This entry records volume per atom and density of states near the Fermi level of 11 crystals that contain manganese. The values were calculated with r2SCAN, using the unnamed code. Mean atomic masses were taken from the formulas and were not a result of the calculations.

| crystal | structure | mean atomic mass (u) | volume per atom (Å³) | DOS within 0.2 eV of the Fermi level (states/eV per atom) |
|---|---|---|---|---|
| MnAu2 | I4/mmm | 149.6 | 16.74 | 0.31 |
| MnNi4Ge3 | Im-3m | 63.4 | 12.22 | 0.39 |
| MnInPd2 | Heusler | 95.6 | 16.20 | 0.41 |
| MnPd | CsCl type | 80.7 | 15.04 | 0.47 |
| MnSi2 | I4/mcm | 37.0 | 12.26 | 0.50 |
| MnRhSb | half-Heusler | 93.2 | 18.93 | 0.59 |
| MnFeCo6 | Fm-3m | 58.0 | 11.31 | 0.66 |
| Mn3Ir | P6_3/mmc | 89.3 | 11.39 | 1.05 |
| Mn6NiPtN2 | P4/mmm | 61.1 | 10.18 | 1.20 |
| Mn2FeNi | P4/mmm | 56.1 | 10.23 | 1.26 |
| MnCo | WC type | 56.9 | 10.09 | 1.27 |

A tendency showed between volume per atom and density of states near the Fermi level: as one rose, the other mostly fell. Against this tendency, MnRhSb had a larger volume per atom than MnNi4Ge3 (18.93 Å³ and 12.22 Å³) but a higher density of states near the Fermi level (0.59 states/eV per atom and 0.39 states/eV per atom). The density of states near the Fermi level ranged from 0.31 states/eV per atom for MnAu2 to 1.27 states/eV per atom for MnCo. With a volume per atom of 11.31 Å³, MnFeCo6 was close to Mn3Ir at 11.39 Å³. In density of states near the Fermi level, however, the two stood apart, at 0.66 states/eV per atom and 1.05 states/eV per atom.